Here the calculated change in volume per atom and distance to the site's neighbours are shown for 14 point defects in crystals that contain platinum. The values come from MACE-MPA-0 calculations carried out in MACE.

| crystal | crystal structure | defect | change in volume (%) | mean distance to neighbours (Å) |
|---|---|---|---|---|
| Ga2Pt | antifluorite | Co-doped, cell of 24 atoms | -1.9 | 2.46 |
| BaPt | NiAs type | 12.5% Al | 1.8 | 2.46 |
| PtS | P4_2/mmc | 12.5% P | -0.6 | 2.32 |
| Co4PdPt3 | Cmmm | 8.33% Ni | -1.0 | 2.60 |
| PtRu5 | Pmmn | 5% Ni | -0.7 | 2.68 |
| MnPt8 | I4/mmm | Ni-doped, cell of 27 atoms | -0.9 | 2.77 |
| Pt4SbP7 | R3 | 14.3% Sn | 5.4 | 2.60 |
| Al4CoNiPt2 | Amm2 | Rh-doped, +1.5% biaxial strain in the (001) plane, cell of 32 atoms | 0.5 | 2.77 |
| Cu6PtIr3 | P-6m2 | 14.3% Pb | 0.8 | 2.81 |
| Al3NiCuPt | R3m | Au-doped, cell of 24 atoms | 2.3 | 2.84 |
| BaPtP | P2_13 | Rb-doped, cell of 24 atoms | 0.1 | 3.71 |
| CoPtO2 | R-3m | 14.3% Fe, −2.25% biaxial strain in the (0001) plane | 0.2 | 1.99 |
| MnPt3 | Cu3Au type | Fe-doped, cell of 32 atoms | 0.0 | 2.77 |
| Sr4PtO6 | R-3c | Rh-doped, cell of 44 atoms | -0.4 | 2.10 |

There is no clear connection here between the change in volume per atom and the distance to the site's neighbours. The change in volume per atom ranges from -1.9 % for Co-doped Ga2Pt to 5.4 % for Pt4SbP7 with 14.3% Sn.